This entry collects calculated values of the maximum shift of a host atom and defect formation energy for 19 point defects in crystals that contain tellurium. All calculations were carried out in MACE at the MACE-MPA-0 level.

```json
[
  {"crystal": "ZrTiTe2Se2", "crystal structure": "–", "defect": "Se-on-Te antisite (next to 1 Ti and 2 Zr), sheet, cell of 36 atoms", "max. shift of a host atom (Å)": 0.061, "defect formation energy (eV)": -0.53},
  {"crystal": "GeSn2Te2Se", "crystal structure": "P3m1", "defect": "Sn-on-Se antisite, cell of 24 atoms", "max. shift of a host atom (Å)": 0.104, "defect formation energy (eV)": 1.24},
  {"crystal": "Ga6Te3SeS2", "crystal structure": "–", "defect": "Te-on-S antisite, sheet, cell of 36 atoms", "max. shift of a host atom (Å)": 0.135, "defect formation energy (eV)": 0.15},
  {"crystal": "CdPbTe2", "crystal structure": "R-3m", "defect": "Pb-on-Cd antisite, cell of 28 atoms", "max. shift of a host atom (Å)": 0.136, "defect formation energy (eV)": -0.11},
  {"crystal": "RbFeTe2", "crystal structure": "C2/c", "defect": "Rb vacancy, cell of 31 atoms", "max. shift of a host atom (Å)": 0.176, "defect formation energy (eV)": 2.15},
  {"crystal": "Cd5Te2SeS2", "crystal structure": "R3m", "defect": "Li interstitial, cell of 31 atoms", "max. shift of a host atom (Å)": 0.205, "defect formation energy (eV)": -0.70},
  {"crystal": "Ag2Te", "crystal structure": "P2_1/c", "defect": "Ag vacancy (10-fold site), cell of 23 atoms", "max. shift of a host atom (Å)": 0.216, "defect formation energy (eV)": 0.16},
  {"crystal": "Bi2Sb2Te3S3", "crystal structure": "–", "defect": "Te vacancy (site 2 of 3), sheet, cell of 19 atoms", "max. shift of a host atom (Å)": 0.223, "defect formation energy (eV)": 1.50},
  {"crystal": "CdTe", "crystal structure": "wurtzite", "defect": "Te-on-Cd antisite, cell of 36 atoms", "max. shift of a host atom (Å)": 0.245, "defect formation energy (eV)": 3.06},
  {"crystal": "RuTe2", "crystal structure": "Pa-3", "defect": "O interstitial, cell of 25 atoms", "max. shift of a host atom (Å)": 0.466, "defect formation energy (eV)": 1.27},
  {"crystal": "Ga7Te10", "crystal structure": "R32", "defect": "Te vacancy (site 2 of 5), cell of 33 atoms", "max. shift of a host atom (Å)": 0.543, "defect formation energy (eV)": 1.24},
  {"crystal": "LiGaTe2", "crystal structure": "P-4m2", "defect": "Te vacancy, cell of 31 atoms", "max. shift of a host atom (Å)": 0.601, "defect formation energy (eV)": 2.26},
  {"crystal": "PbTe", "crystal structure": "rock salt", "defect": "O interstitial, cell of 33 atoms", "max. shift of a host atom (Å)": 0.614, "defect formation energy (eV)": -0.83},
  {"crystal": "TeSO6", "crystal structure": "R-3", "defect": "S-on-Te antisite, cell of 32 atoms", "max. shift of a host atom (Å)": 0.751, "defect formation energy (eV)": -0.68},
  {"crystal": "GaSb3Te2Se4", "crystal structure": "–", "defect": "Sb vacancy (site 2 of 3), sheet, cell of 19 atoms", "max. shift of a host atom (Å)": 0.927, "defect formation energy (eV)": 1.00},
  {"crystal": "Na2Te", "crystal structure": "antifluorite", "defect": "Te interstitial, cell of 25 atoms", "max. shift of a host atom (Å)": 1.083, "defect formation energy (eV)": 1.32},
  {"crystal": "ZnTe", "crystal structure": "zinc blende", "defect": "Te interstitial, cell of 33 atoms", "max. shift of a host atom (Å)": 1.361, "defect formation energy (eV)": 2.51},
  {"crystal": "Zn3Hg3Te2Se3S", "crystal structure": "P31m", "defect": "Se vacancy, cell of 35 atoms", "max. shift of a host atom (Å)": 2.308, "defect formation energy (eV)": 1.29},
  {"crystal": "MgCdTe2", "crystal structure": "P3m1", "defect": "Mg interstitial, cell of 37 atoms", "max. shift of a host atom (Å)": 2.904, "defect formation energy (eV)": 0.70}
]
```

For this set of crystals, knowing the maximum shift of a host atom gives little indication of the defect formation energy. The highest defect formation energy in the table belongs to the Te-on-Cd antisite in CdTe (3.06 eV), the lowest to the O interstitial in PbTe (-0.83 eV). All defects considered here are neutral. Their energies are given for exchange of atoms with the pure elements.